Listing of maximum atomic spin moment and degree of spin polarisation near the Fermi level for crystals that contain ruthenium

All values below come from PBEsol calculations in Quantum ESPRESSO 7.5 and give the maximum atomic spin moment and degree of spin polarisation near the Fermi level of 12 crystals that contain ruthenium.

| crystal | structure | max. spin moment of an atom (μB) | degree of spin polarisation (%) |
|---|---|---|---|
| KLaRu2O6 | Imm2 | 0.87 | 7 |
| CoRu3Si2Ge2 | Pm | 0.53 | 7 |
| NbRuO4 | Cmmm | 0.12 | 13 |
| CoRuSiGe | P2_1 | 0.74 | 22 |
| AlRuSb2O6 | C2/m | 0.36 | 23 |
| CoNi2Ru | R3m | 1.77 | 24 |
| Co3Ru | P6_3/mmc | 1.05 | 25 |
| Co2NiRuGe4 | Pm | 0.54 | 27 |
| Co3NiRu | R3m | 1.76 | 39 |
| Co3Cu2Ru | Pmmm | 1.75 | 47 |
| Fe3RuSn4 | R3 | 1.80 | 66 |
| CoCu4Ru | R-3m | 1.50 | 66 |

At the top in maximum atomic spin moment stands Fe3RuSn4 with 1.80 μB, at the bottom NbRuO4 with 0.12 μB. Crystals with a higher degree of spin polarisation near the Fermi level tend to have a larger maximum atomic spin moment as well.

Compare AlRuSb2O6 with KLaRu2O6: the degree of spin polarisation near the Fermi level of AlRuSb2O6 is higher at 23 % (against 7 %), but its maximum atomic spin moment of 0.36 μB is smaller than the 0.87 μB of KLaRu2O6. The 3 crystals that contain oxygen have a mean maximum atomic spin moment of 0.45 μB, the rest 1.27 μB.